# A table of minimum direct gaps for crystals of space group Amm2 that contain oxygen

We calculated the minimum direct gaps of 10 crystals of space group Amm2 that contain oxygen with WC, using GPAW 26.7.0, and collected the results in the table below. The crystal structures were relaxed beforehand with PBE. The mean atomic mass is set by the formula alone, not by the calculations.

| crystal | minimum direct gap (eV) | mean atomic mass (u) |
|---|---|---|
| CsLiTa2O6 | 3.129 | 59.77 |
| NbVTl6O8 | 2.147 | 93.63 |
| NbPb2BiO6 | 1.881 | 81.23 |
| CaZn3O4 | 1.146 | 37.53 |
| KNbO3 | 3.019 | 36.00 |
| NaLiTa2O6 | 2.824 | 48.78 |
| BaTiO3 | 2.873 | 46.64 |
| MgZn3O4 | 1.145 | 35.56 |
| TaNbTl6O8 | 1.074 | 101.76 |
| ZrTiPb2O6 | 2.183 | 64.95 |

By minimum direct gap, CsLiTa2O6 comes out on top with 3.129 eV and TaNbTl6O8 at the bottom with 1.074 eV. Knowing the minimum direct gap of a crystal in this table says little about its mean atomic mass. The minimum direct gap of NbVTl6O8 (2.147 eV) is close to that of ZrTiPb2O6 (2.183 eV). Their mean atomic mass, however, differs clearly, at 93.63 u against 64.95 u.